**Computed Fermi velocities for crystals of two elements**

We calculate the Fermi velocities of 10 crystals of two elements with PBE, using FLEUR MaX-R8.1, and collect the values in the table below. All calculations use structures relaxed beforehand with r2SCAN. The mean atomic mass column derives from the formula of each crystal, not from the calculations.

| crystal | mean atomic mass (u) | mean Fermi velocity (×10⁵ m/s) |
|---|---|---|
| AlRu (R-3m) | 64.0 | 4.3 |
| AgSn (P3m1) | 113.3 | 11.0 |
| AlCo (CsCl type) | 43.0 | 3.2 |
| NbMo3 (R-3m) | 95.2 | 7.3 |
| AgSn (NiAs type) | 113.3 | 11.1 |
| VAl3 (I4/mmm) | 33.0 | 2.1 |
| CaAg (Cmcm) | 74.0 | 5.6 |
| TiSe (WC type) | 63.4 | 2.3 |
| Zr3Cu (Cu3Au type) | 84.3 | 2.8 |
| GeSn (Fmmm) | 95.7 | 9.1 |

Ranking the crystals by Fermi velocity and by mean atomic mass gives broadly similar orders, with a higher Fermi velocity usually meaning a higher mean atomic mass. AlRu departs from this tendency: its Fermi velocity is higher than that of Zr3Cu (4.3 ×10⁵ m/s against 2.8 ×10⁵ m/s), yet its mean atomic mass is lower (64.0 u against 84.3 u). Averaged over the 3 crystals that contain tin, the Fermi velocity is 10.4 ×10⁵ m/s, compared with 3.9 ×10⁵ m/s for the rest.